**Results for crystals that contain fluorine: refractive index and band gap**

For 6 crystals that contain fluorine, the refractive index and band gap were calculated in VASP 6.6.1 at the LDA level and are listed in the table. Structure relaxation was done earlier, with PBEsol. Only the mean atomic mass is not a calculated value. It is derived from the formula. Calculations with LDA usually yield band gaps that are smaller than measured.

| crystal | structure | mean atomic mass (u) | long-wavelength refractive index | band gap (eV) |
|---|---|---|---|---|
| Tl2SiF6 | Fm-3m | 61 | 1.64 | 4.7 |
| Cs2PdF6 | Fm-3m | 54 | 1.55 | 2.1 |
| CsKPdF6 | F-43m | 44 | 1.54 | 2.2 |
| CaF2 | fluorite | 26 | 1.53 | 7.1 |
| CaMgF4 | P4/mmm | 23 | 1.50 | 6.1 |
| MgF2 | fluorite | 21 | 1.46 | 6.1 |

The order by mean atomic mass and the order by refractive index are identical, without exception. Across the table the refractive index ranges from 1.46 for MgF2 to 1.64 for Tl2SiF6.